Here we have 12 crystals with the rock-salt structure. Their band gaps were computed with r2SCANh, using VASP. The geometries come from an earlier relaxation with PBEsol. The mean atomic mass in the table is not a calculated result: it follows directly from the chemical formula.

```
crystal	mean atomic mass (u)	band gap (eV)
AlN	20.49	6.14
BaSe	108.15	2.80
KCl	37.27	6.65
NaBr	51.45	5.65
MgO	20.15	6.49
CdS	72.23	1.32
KH	20.05	4.53
SrS	59.84	3.43
BaS	84.70	3.12
MgS	28.18	4.07
CdO	64.20	0.79
CaS	36.07	3.38
```

- If you compare crystals two at a time, the one with the larger band gap mostly has the lower mean atomic mass.
- The tendency does not hold for KCl compared with KH. Although the band gap of KCl is larger, at 6.65 eV against 4.53 eV, its mean atomic mass of 37.27 u is higher than the 20.05 u of KH.
- Look at MgS 4.07 eV, CaS 3.38 eV, SrS 3.43 eV, BaS 3.12 eV: a single element moves down its group, yet the band gap follows no steady trend.